This page collects ionisation energy and band gap for 14 films with (001) faces. All values come from HSE06@PBE calculations in GPAW. We take the structures from an earlier relaxation with r2SCAN.

```
crystal,crystal structure,film,ionisation energy (eV),band gap (eV)
InAlN2(001),–,"8 Å, In at the surface",2.58,1.05
Cs2Se(001),Pnma,10.7 Å,3.38,2.31
Cs3HF2(001),Immm,19.2 Å,3.65,3.00
Li4PH(001),I4_1/a,9.0 Å,3.85,2.18
Si3Sn(001),Cmcm,"6.0 Å, H-capped",5.14,2.07
MgInBr3(001),Pnma,15.1 Å,6.15,2.62
AgCl(001),rock salt,16.3 Å,6.64,2.47
TaAlO4(001),P2/c,7.3 Å,7.85,4.86
Al4GeO8(001),C2/m,7.6 Å,7.88,3.70
Ga2O3(001),C2/m,22.6 Å,8.12,2.91
GeO2(001),rutile,7.2 Å,8.33,2.32
GeSnO4(001),I4_1/a,5.4 Å,9.10,3.10
SiGeO4(001),C2,6.3 Å,9.42,4.96
ZnF2(001),rutile,4.7 Å,9.70,6.25
```

For band gap, the values run between 1.05 eV for InAlN2(001) and 6.25 eV for ZnF2(001). Crystals with a higher ionisation energy mostly have a larger band gap as well.

Compare GeO2(001) with Cs3HF2(001): GeO2(001) has the higher ionisation energy, 8.33 eV against 3.65 eV, while its band gap of 2.32 eV is smaller than the 3.00 eV of Cs3HF2(001). Si3Sn(001) and Cs2Se(001) likewise go against it. With 5.14 eV, Si3Sn(001) has a higher ionisation energy than Cs2Se(001) with 3.38 eV, yet the band gap of Si3Sn(001) (2.07 eV) is smaller than that of Cs2Se(001) (2.31 eV).